Minimum optical phonon frequency, volume per atom, shear modulus and Debye temperature of 16 crystals that contain sulfur, from LDA calculations in CP2K 2026.2.

| crystal | structure | min. optical phonon at Γ (cm⁻¹) | volume per atom (Å³) | shear modulus (GPa) | elastic Debye temperature (K) |
|---|---|---|---|---|---|
| Al4TeSeS2 | Pm | 55 | 24.989 | 13 | 234.7 |
| Cd2TeS | R3m | 33 | 28.761 | 16 | 185.1 |
| ZnCd4Se2S3 | Imm2 | 36 | 24.258 | 20 | 226.3 |
| ZnHgS2 | P6_3mc | 24 | 21.538 | 24 | 232.2 |
| Sb4Te4SeS | P2/m | 48 | 29.001 | 25 | 213.2 |
| Hg2SeS | R-3m | -69 | 21.058 | 26 | 194.6 |
| Sc2GaInS6 | Cm | 62 | 20.356 | 27 | 325.1 |
| GaInS2 | P4/mmm | 65 | 19.297 | 29 | 288.1 |
| GaInS3 | R32 | 65 | 19.551 | 29 | 308.6 |
| SnS2 | Fd-3m | 59 | 22.315 | 30 | 303.6 |
| Zn5HgS6 | P3m1 | 27 | 19.600 | 32 | 309.1 |
| SnPb2Te2S | P-3m1 | 12 | 28.870 | 33 | 220.4 |
| SnPb2SeS2 | I4/mmm | 31 | 24.796 | 35 | 244.6 |
| Sn3Se2S | Immm | -58 | 24.823 | 36 | 274.2 |
| Pb6SeS5 | P-3m1 | 30 | 24.888 | 36 | 237.2 |
| Sn6SeS5 | P-3m1 | 18 | 23.471 | 37 | 295.5 |

Of all entries, Sc2GaInS6 has the highest Debye temperature and Cd2TeS the lowest Debye temperature, with 325.1 K and 185.1 K. On the whole, the larger the volume per atom, the lower the Debye temperature.

Sn3Se2S and Hg2SeS go against this. Sn3Se2S has the larger volume per atom (24.823 Å³ against 21.058 Å³) but a higher Debye temperature (274.2 K against 194.6 K). 3 crystals contain indium. Their mean Debye temperature is 307.3 K, that of the others 243.9 K. LDA generally yields volumes a little smaller than measured ones, and densities correspondingly a little too high. Negative values below are imaginary phonon frequencies and indicate that this form of the structure is not stable.